### Calculated minimum direct gaps of crystals of space group Cm

Listed are 9 crystals of space group Cm with their minimum direct gaps, as calculated by HSE03 in VASP. The geometries were taken from an earlier relaxation with PBE. Unlike the other values, the mean atomic mass was not calculated but taken from the formula.

| crystal | minimum direct gap (eV) | mean atomic mass (u) |
|---|---|---|
| InP2N3 | 1.3 | 36.5 |
| Al4As3P | 2.3 | 45.5 |
| Y2HfGeO7 | 5.7 | 49.2 |
| Ga8SbP7 | 1.1 | 56.0 |
| Ga4As3P | 1.2 | 66.8 |
| Ga5BAs6 | 0.9 | 67.4 |
| Ge2TeS | 0.9 | 76.2 |
| In8SbP7 | 0.3 | 78.6 |
| In4As3P | 0.2 | 89.4 |

At the ends of the range of the minimum direct gap stand Y2HfGeO7 (5.7 eV) and In4As3P (0.2 eV). A larger minimum direct gap mostly goes with a lower mean atomic mass. The tendency does not hold for Y2HfGeO7 compared with InP2N3. With minimum direct gap values of 5.7 eV and 1.3 eV, their mean atomic masses are 49.2 u and 36.5 u, so the mean atomic mass of Y2HfGeO7 is higher. With one element moved down its group and the rest kept, the minimum direct gap drops step by step (Al4As3P 2.3 eV, Ga4As3P 1.2 eV, In4As3P 0.2 eV). The 6 crystals that contain phosphorus have a mean minimum direct gap of 1.1 eV, the others one of 2.5 eV.